Calculations with PBE in ABINIT 10.8.3 give the electron affinity, surface energy, minimum direct gap and ionisation energy of 16 films that contain aluminium. The table collects the results.

```
crystal	crystal structure	film	electron affinity (eV)	surface energy (J/m²)	minimum direct gap (eV)	ionisation energy (eV)
Al2O3(110)	C2/m	5.7 Å	3.231	1.4	3.96	7.1
LiAlO2(001)	P4_12_12	4.7 Å	2.564	1.6	3.49	6.1
AlBN2(11-20)	R3m	5.7 Å	2.686	0.7	2.78	5.3
AlN(110)	zinc blende	7.8 Å	3.190	2.3	2.66	5.5
GaAlP2(11-20)	R3m	3.9 Å	3.748	0.6	2.18	5.8
AlGaB2N4(11-20)	P3m1	5.8 Å	3.039	0.2	2.06	5.1
Al5GaN6(10-10)	P31m	4.7 Å	3.501	2.3	1.90	5.4
GaAl3N4(010)	Cm	4.7 Å	3.632	2.2	1.78	5.4
AlAs(110)	zinc blende	8.1 Å	4.183	0.7	1.68	5.4
Al4C3(10-11)	R-3m	11.5 Å	2.792	1.5	1.62	4.3
AlGa2P3(11-20)	P3m1	7.8 Å	4.176	0.8	1.61	5.5
AlGa3AsP3(010)	Cm	9.8 Å	4.325	0.7	1.35	5.3
AlGa2P2N(010)	Cm	5.5 Å	4.605	0.9	1.00	5.4
AlGaInP3(010)	Cm	6.0 Å	4.794	0.8	0.92	5.5
AlGaIn2N4(010)	Cm	8.4 Å	4.496	1.4	0.90	5.4
Al5As2P3(11-20)	R3m	5.9 Å	5.088	0.9	0.41	5.5
```

Crystals with a larger minimum direct gap tend to have a smaller electron affinity. The rule is not strict. Not every pair follows this. GaAlP2(11-20) has a minimum direct gap of 2.18 eV, and Al4C3(10-11) one of 1.62 eV. The electron affinity of GaAlP2(11-20) is larger, however, at 3.748 eV compared with 2.792 eV. The mean minimum direct gap is 1.25 eV among the 6 crystals that contain phosphorus. It is 2.28 eV among all other entries.